Calculated minimum direct gap and volume per atom of crystals of space group P6_3/mmc

In this section I turn to 8 crystals of space group P6_3/mmc. Their minimum direct gap and volume per atom, as listed below, come from calculations with WC that I carried out in SIESTA.

<table>
<tr><th>crystal</th><th>minimum direct gap (eV)</th><th>volume per atom (Å³)</th></tr>
<tr><td>InCuO2</td><td>0.6</td><td>13.889</td></tr>
<tr><td>Na3P</td><td>0.5</td><td>23.448</td></tr>
<tr><td>Li3As</td><td>1.7</td><td>16.154</td></tr>
<tr><td>SiO2</td><td>5.9</td><td>17.392</td></tr>
<tr><td>AlAgO2</td><td>2.5</td><td>11.103</td></tr>
<tr><td>AlCuO2</td><td>2.6</td><td>9.967</td></tr>
<tr><td>GeO2</td><td>2.1</td><td>21.566</td></tr>
<tr><td>LiNbO2</td><td>1.6</td><td>9.530</td></tr>
</table>

No crystal in the table exceeds Na3P in volume per atom (23.448 Å³), and none falls below LiNbO2 (9.530 Å³). For these crystals, volume per atom and minimum direct gap seem to vary independently of one another.